Below are lattice parameter b and mean nearest-neighbour distance for 10 crystals of space group Immm that contain carbon. Every value comes from SevenNet-l3i5 calculations done in SevenNet.

| crystal | b (Å) | mean nearest-neighbour distance (Å) |
|---|---|---|
| Zr2Hf3C5 | 4.6801 | 2.33 |
| Zr2HfCN2 | 4.6216 | 2.28 |
| Hf3CN2 | 4.5688 | 2.27 |
| Hf2TiC3 | 4.5617 | 2.25 |
| ZrTa2C3 | 4.5514 | 2.24 |
| HfTa2C3 | 4.5240 | 2.24 |
| TaNb2C3 | 4.4972 | 2.24 |
| Ta2NbV2C5 | 4.3873 | 2.18 |
| Ti2NbCN2 | 4.3470 | 2.16 |
| Nb2CrCN2 | 4.3606 | 2.08 |

On the whole, lattice parameter b and mean nearest-neighbour distance rise together. Where the lattice parameter b is larger, the mean nearest-neighbour distance is mostly larger too. Not every pair follows the tendency. The lattice parameter b of Nb2CrCN2 is larger than that of Ti2NbCN2 (4.3606 Å versus 4.3470 Å), while its mean nearest-neighbour distance of 2.08 Å is smaller than the 2.16 Å of Ti2NbCN2. The largest lattice parameter b in the table belongs to Zr2Hf3C5 (4.6801 Å), the smallest lattice parameter b to Ti2NbCN2 (4.3470 Å).